Below, 15 crystals of space group Amm2 that contain oxygen are compared by their refractive index, effective electron mass and minimum optical phonon frequency, each calculated with PBEsol as implemented in VASP.

```
crystal    long-wavelength refractive index  electron mass (mₑ)  min. optical phonon at Γ (cm⁻¹)
Sr2ScNbO6                             2.212                1.11                             59.5
TiGeO3                                2.615                1.10                           −175.3
BaHf2PbO6                             2.312                0.95                            −28.6
ZrHf3O8                               2.291                0.85                             87.8
PbTiO3                                2.747                0.81                             54.0
HfGeO4                                1.551                0.70                             11.3
SrTi2PbO6                             2.603                0.70                             29.2
BaCaTi2O6                             2.341                0.67                             94.3
SrCaTi2O6                             2.439                0.62                            −36.6
ZrGePb2O6                             2.442                0.59                             48.0
NbPb2BiO6                             2.482                0.54                             44.6
CsNaTa2O6                             2.339                0.46                             48.5
NaLiTa2O6                             2.210                0.46                           −180.2
K2TaNbO6                              2.394                0.45                           −124.2
BaSiO3                                1.954                0.43                            124.4
```

The minimum optical phonon frequency spans from −180.2 cm⁻¹ for NaLiTa2O6 up to 124.4 cm⁻¹ for BaSiO3. Within this table, the refractive index and the minimum optical phonon frequency show no clear relation to each other. The 3 crystals that contain tantalum have a mean minimum optical phonon frequency of −85.3 cm⁻¹, compared with 26.0 cm⁻¹ for the rest.

Negative values in the phonon frequencies should be read as imaginary frequencies. Where they appear, the structure is not stable in this form.